The table below covers 11 crystals of space group P4mm. The maximum zone-centre phonon frequency without LO shift and volume per atom in it were calculated with PET-OMat-S, using UPET 0.3.1. Keep in mind that the mean atomic mass comes from the formula, not from the calculations.

```
crystal,"max. phonon at Γ, no LO shift (cm⁻¹)",mean atomic mass (u),volume per atom (Å³)
Co2Pd2IrSi5,377.54,66.34,12.7
SrCaMn2Bi4,169.62,134.19,29.0
HfFeCo3Ni3,263.92,73.40,12.0
Mn3Cd2Ni3C2,615.76,58.97,11.9
TaNbRu2,204.72,119.00,16.2
MnNi3Pt4,231.14,126.42,13.7
Co2Pd2PtSi5,373.82,66.62,12.9
NbWSi3Ge,390.08,72.27,14.6
Cd3CoAgPt3,174.17,136.16,17.1
Au5Pd3,185.07,163.01,16.9
In4Ni3Sn,166.37,94.26,18.9
```

Now compare maximum zone-centre phonon frequency without LO shift with volume per atom: crystals with a higher maximum zone-centre phonon frequency without LO shift mostly have a smaller volume per atom. If you compare NbWSi3Ge with HfFeCo3Ni3, it goes against the trend. NbWSi3Ge has the higher maximum zone-centre phonon frequency without LO shift (390.08 cm⁻¹ against 263.92 cm⁻¹), and still its volume per atom (14.6 Å³) is larger than that of HfFeCo3Ni3 (12.0 Å³).